Calculated formation energies for crystals that contain tungsten

Here we compare formation energies for 18 crystals that contain tungsten. The values come from calculations with r2SCAN, run in VASP. The calculations do not give the mean atomic mass. It follows directly from the formula.

| crystal | structure | formation energy (eV/atom) | mean atomic mass (u) |
|---|---|---|---|
| CrWO6 | Imma | −1.764 | 41.5 |
| WTeO6 | P6/mmm | −1.608 | 50.9 |
| Nb3WC2N2 | Pm | −0.777 | 64.3 |
| Ti2WMoC4 | C2/m | −0.570 | 52.9 |
| Ta2W2CN | P2/m | −0.432 | 125.9 |
| NbWC | P4/nmm | −0.431 | 96.3 |
| ZrTi2WSi8 | Amm2 | −0.388 | 49.6 |
| ZrWSi2 | Pmc2_1 | −0.351 | 82.8 |
| HfWSiGe | P2_1/m | −0.216 | 115.8 |
| Ti2W3SiC6 | P-62m | −0.193 | 62.3 |
| TaAl2W3Mo2 | C2 | −0.182 | 122.3 |
| ZrWSi2Ge2 | Amm2 | −0.149 | 79.4 |
| TaPt2W5 | P-4m2 | −0.046 | 186.3 |
| W4Mo3 | I4/mmm | −0.006 | 146.2 |
| CoPt2W2Si4 | P3m1 | 0.019 | 103.2 |
| CoW | Pmma | 0.211 | 121.4 |
| WGeSn | C2/m | 0.341 | 125.1 |
| AgW2 | Cmmm | 0.610 | 158.5 |

Of all the crystals here, AgW2 has the highest formation energy. Its value is 0.610 eV/atom. The lowest formation energy is that of CrWO6, −1.764 eV/atom. In most cases, the mean atomic mass is higher when the formation energy is higher. This is a tendency, not a law. ZrWSi2Ge2 goes against this. Its formation energy is higher than that of Ta2W2CN, −0.149 eV/atom against −0.432 eV/atom. Yet its mean atomic mass is lower: 79.4 u against 125.9 u.

Whether each crystal can be made is a separate question. Calculations like these leave it open. Some of the crystals exist only on paper.